Calculated band gap, ionisation energy and electron affinity of single layers that contain oxygen

The table that follows reports the band gap, ionisation energy and electron affinity of 8 single layers that contain oxygen, each calculated with HSE06 in VASP 6.6.1. The crystal structures used here had been relaxed beforehand with a different method, PBE.

| crystal | band gap (eV) | ionisation energy (eV) | electron affinity (eV) |
|---|---|---|---|
| BaGeO2 | 2.604 | 3.55 | 0.9 |
| ZnSn2O3 | 2.970 | 5.51 | 2.5 |
| CdO | 1.102 | 4.93 | 3.8 |
| NbIBrO | 1.956 | 6.06 | 4.1 |
| Bi2Se2O | 1.619 | 5.78 | 4.2 |
| GeO2 | 4.873 | 9.84 | 5.0 |
| PtO2 | 3.305 | 8.38 | 5.1 |
| TiO2 | 4.247 | 9.37 | 5.1 |

As a rule, though not without exceptions, a larger band gap goes along with a higher ionisation energy in this set. The trend does not hold for BaGeO2 and Bi2Se2O. Although the band gap of BaGeO2, 2.604 eV, is larger than that of Bi2Se2O, 1.619 eV, its ionisation energy is lower, at 3.55 eV against 5.78 eV. The values of the band gap span from 1.102 eV, found for CdO, to 4.873 eV, found for GeO2.